The table below lists the elastic constants C11 of 10 crystals of space group R3m, calculated with PET-OMAD-S in UPET 0.3.1. The mean atomic mass was not a result of the calculations. It followed from the chemical formula.

```
crystal	mean atomic mass (u)	C11 (GPa)
Ti3Nb2CN4	40	461
Zr3VC2N2	47	424
AlBPN	21	338
Si2GeSn2C3	50	233
AlGa3InP5	51	135
Ga3In4As2P5	70	116
AlGa3InAs5	73	110
Mg4SnTe4Se	81	90
AlGa3InSb5	96	84
ScSbSe3	81	62
```

Crystals with a higher mean atomic mass generally had a lower elastic constant C11. The trend did not hold for Ti3Nb2CN4 compared with AlBPN. Although Ti3Nb2CN4 had the higher mean atomic mass (40 u versus 21 u), its elastic constant C11 (461 GPa) was higher than that of AlBPN (338 GPa). The mean elastic constant C11 was 408 GPa among the 3 crystals that contain nitrogen and 119 GPa among the rest. The elastic constant C11 decreased at every step down the group: AlGa3InP5 135 GPa, AlGa3InAs5 110 GPa, AlGa3InSb5 84 GPa.